Here are 9 crystals of space group P4/nmm with their density, c-axis Drude plasma energy, maximum zone-centre phonon frequency without LO shift and c-axis product of resistivity and mean free path. None of these numbers were measured. They come from r2SCAN calculations run in the unnamed plane-wave code.

| crystal | density (g/cm³) | c-axis Drude plasma energy (eV) | max. phonon at Γ, no LO shift (cm⁻¹) | c-axis product of resistivity and mean free path (×10⁻¹⁶ Ω m²) |
|---|---|---|---|---|
| NaMgGe | 2.8 | 2.02 | 283 | 50.4 |
| WSiGe | 11.1 | 2.89 | 413 | 41.4 |
| YTiGa | 5.3 | 2.09 | 251 | 23.5 |
| RuSiGe | 7.4 | 4.11 | 453 | 21.6 |
| MgAlSi | 2.5 | 4.85 | 367 | 18.9 |
| WSiAs | 10.3 | 3.66 | 444 | 16.8 |
| AgPt | 15.6 | 4.44 | 179 | 16.4 |
| HfNbN | 11.2 | 4.27 | 527 | 13.2 |
| PtRh | 17.0 | 6.67 | 233 | 5.9 |

Crystals with a higher density mostly have a smaller c-axis product of resistivity and mean free path. The rule is not strict, though. WSiGe and MgAlSi go against the trend. The density is 11.1 g/cm³ for WSiGe and 2.5 g/cm³ for MgAlSi. But the c-axis product of resistivity and mean free path is 41.4 ×10⁻¹⁶ Ω m² for WSiGe and 18.9 ×10⁻¹⁶ Ω m² for MgAlSi, so it is larger for WSiGe. The density ranges from 2.5 g/cm³ for MgAlSi up to 17.0 g/cm³ for PtRh.